## Calculated surface energy and mean nearest-neighbour distance of films with (001) faces

The following table gives the calculated surface energy and mean nearest-neighbour distance for each of 19 films with (001) faces. All values were obtained with EAM in LAMMPS 22 Jul 2025.

```json
[
  {"crystal": "Ag(001)", "crystal structure": "fcc", "film": "16.2 Å", "surface energy (J/m²)": 0.7, "mean nearest-neighbour distance (Å)": 2.8782},
  {"crystal": "Ti2Ag(001)", "crystal structure": "I4/mmm", "film": "6.0 Å", "surface energy (J/m²)": 1.6, "mean nearest-neighbour distance (Å)": 2.8973},
  {"crystal": "ReW2(001)", "crystal structure": "Fmmm", "film": "13.3 Å", "surface energy (J/m²)": 2.5, "mean nearest-neighbour distance (Å)": 2.6783},
  {"crystal": "Cu(001)", "crystal structure": "fcc", "film": "5.3 Å", "surface energy (J/m²)": 1.3, "mean nearest-neighbour distance (Å)": 2.5348},
  {"crystal": "Pt(001)", "crystal structure": "fcc", "film": "11.8 Å", "surface energy (J/m²)": 1.7, "mean nearest-neighbour distance (Å)": 2.7093},
  {"crystal": "Ag2Pt3(001)", "crystal structure": "C2/m", "film": "9.0 Å", "surface energy (J/m²)": 1.5, "mean nearest-neighbour distance (Å)": 2.7182},
  {"crystal": "WMo(001)", "crystal structure": "Pmmm", "film": "4.4 Å", "surface energy (J/m²)": 2.4, "mean nearest-neighbour distance (Å)": 2.6807},
  {"crystal": "Ta(001)", "crystal structure": "Pm-3n", "film": "8.5 Å", "surface energy (J/m²)": 1.9, "mean nearest-neighbour distance (Å)": 2.6680},
  {"crystal": "AlCu(001)", "crystal structure": "Pmmn", "film": "10.3 Å", "surface energy (J/m²)": 1.2, "mean nearest-neighbour distance (Å)": 2.5104},
  {"crystal": "ZrNi(001)", "crystal structure": "Cmcm", "film": "10.0 Å", "surface energy (J/m²)": 2.0, "mean nearest-neighbour distance (Å)": 2.6247},
  {"crystal": "Al3Ag(001)", "crystal structure": "C2/m", "film": "14.9 Å", "surface energy (J/m²)": 1.0, "mean nearest-neighbour distance (Å)": 2.8035},
  {"crystal": "Au(001)", "crystal structure": "fcc", "film": "16.3 Å", "surface energy (J/m²)": 0.9, "mean nearest-neighbour distance (Å)": 2.8402},
  {"crystal": "W(001)", "crystal structure": "Pm-3n", "film": "5.7 Å", "surface energy (J/m²)": 2.4, "mean nearest-neighbour distance (Å)": 2.5398},
  {"crystal": "Fe(001)", "crystal structure": "bcc", "film": "17.0 Å", "surface energy (J/m²)": 2.5, "mean nearest-neighbour distance (Å)": 2.4862},
  {"crystal": "FeCo(001)", "crystal structure": "Imma", "film": "4.0 Å", "surface energy (J/m²)": 1.8, "mean nearest-neighbour distance (Å)": 2.4273},
  {"crystal": "Ag3Au(001)", "crystal structure": "C2/m", "film": "4.9 Å", "surface energy (J/m²)": 1.1, "mean nearest-neighbour distance (Å)": 2.7464},
  {"crystal": "Co2Cu3(001)", "crystal structure": "Immm", "film": "18.9 Å", "surface energy (J/m²)": 2.3, "mean nearest-neighbour distance (Å)": 2.5017},
  {"crystal": "Pb(001)", "crystal structure": "fcc", "film": "14.8 Å", "surface energy (J/m²)": 0.6, "mean nearest-neighbour distance (Å)": 3.3315},
  {"crystal": "AgAu4(001)", "crystal structure": "C2/m", "film": "6.1 Å", "surface energy (J/m²)": 1.3, "mean nearest-neighbour distance (Å)": 2.7532}
]
```

The largest mean nearest-neighbour distance in the table belongs to Pb(001) (3.3315 Å), the smallest to FeCo(001) (2.4273 Å). A larger mean nearest-neighbour distance is generally accompanied by a lower surface energy in this table. Consider, as a counterexample, ReW2(001) and FeCo(001). The mean nearest-neighbour distance is 2.6783 Å for ReW2(001) and 2.4273 Å for FeCo(001), whereas the surface energy is 2.5 J/m² and 1.8 J/m², so the surface energy of ReW2(001) is higher despite its larger mean nearest-neighbour distance.